Quantum ESPRESSO calculations at the PBEsol level were carried out for 9 films with (11-20) faces, and the resulting mean nearest-neighbour distance, density of states near the Fermi level and work function are tabulated below.

| crystal | crystal structure | film | mean nearest-neighbour distance (Å) | DOS within 0.2 eV of the Fermi level (states/eV per atom) | work function (eV) |
|---|---|---|---|---|---|
| TiN(11-20) | WC type | 8.6 Å | 2.03 | 0.6 | 3.567 |
| ZrBeB(11-20) | P-6m2 | 8.5 Å | 2.08 | 0.5 | 3.827 |
| Nb2C(11-20) | CdI2 type | 6.2 Å | 2.10 | 0.9 | 3.449 |
| ZrHfN2(11-20) | P-6m2 | 4.7 Å | 2.10 | 0.7 | 3.751 |
| HfNbC2(11-20) | P-6m2 | 8.0 Å | 2.17 | 0.5 | 3.814 |
| CoNiSi2Ge2(11-20) | R-3m | 3.9 Å | 2.28 | 0.5 | 4.575 |
| TiW2(11-20) | CdI2 type | 8.9 Å | 2.63 | 1.1 | 4.698 |
| Li5In4(11-20) | P-3m1 | 4.7 Å | 2.84 | 0.3 | 3.274 |
| SrAl2(11-20) | P6/mmm | 6.9 Å | 2.88 | 0.9 | 3.564 |

Of all entries, the work function is largest for TiW2(11-20) (4.698 eV) and smallest for Li5In4(11-20) (3.274 eV). The values in the table give no indication of a clear link between the work function and the density of states near the Fermi level.